# On the band gap and effective electron mass of crystals of space group Imma

We calculated the band gap and effective electron mass of 6 crystals of space group Imma with mBJ in VASP. The table reports the results. Before these calculations, the structures were relaxed with r2SCAN. Unlike the other columns, the mean atomic mass requires no calculation beyond the formula.

| crystal | band gap (eV) | mean atomic mass (u) | electron mass (mₑ) |
|---|---|---|---|
| YAlO3 | 5.60 | 33 | 0.9 |
| ScAlO3 | 4.68 | 24 | 2.1 |
| ZrSnS4 | 1.10 | 56 | 0.3 |
| Ca3SiS | 0.98 | 36 | 0.8 |
| MgZnGeS4 | 0.90 | 42 | 0.5 |
| GeSn3Se4 | 0.73 | 93 | 0.2 |

At 5.60 eV, the band gap of YAlO3 is the largest in the table. At the other end stands GeSn3Se4, with 0.73 eV. The band gap mostly falls as the mean atomic mass rises. Compare YAlO3 with ScAlO3. The mean atomic mass is 33 u for YAlO3 and 24 u for ScAlO3. The band gap, however, is 5.60 eV for YAlO3 and 4.68 eV for ScAlO3, so it is larger for YAlO3. Averaged over the 3 crystals that contain sulfur, the band gap is 0.99 eV. For the remaining crystals the mean is 3.67 eV.